Calculated maximum gap near the Fermi level and change in volume per atom of point defects in crystals that contain nitrogen

For 7 point defects in crystals that contain nitrogen, the following table gives the maximum gap near the Fermi level and change in volume per atom as calculated with r2SCAN in VASP 6.6.1.

| crystal | crystal structure | defect | max. gap near the Fermi level (eV) | change in volume (%) |
|---|---|---|---|---|
| Ge2SnN4 | Cc | 25% Fe | 0.81 | 1.4 |
| YSc5N6 | P2/m | S-doped, cell of 24 atoms | 0.33 | 3.9 |
| GeN2 | Pa-3 | Ga-doped, cell of 24 atoms | 2.66 | 0.9 |
| Si3Sn3N8 | P-6 | O-doped, cell of 28 atoms | 1.43 | 1.2 |
| GaIn5N6 | P31m | Mg-doped, cell of 36 atoms | 0.52 | -0.9 |
| AlN | wurtzite | Mg-doped, cell of 36 atoms | 4.61 | 1.3 |
| Ga5InN6 | R3 | 10% Zn | 1.59 | 0.3 |

The maximum gap near the Fermi level ranges from 0.33 eV for S-doped YSc5N6 to 4.61 eV for Mg-doped AlN. Comparing the maximum gap near the Fermi level with the change in volume per atom, we see no consistent pattern in this table.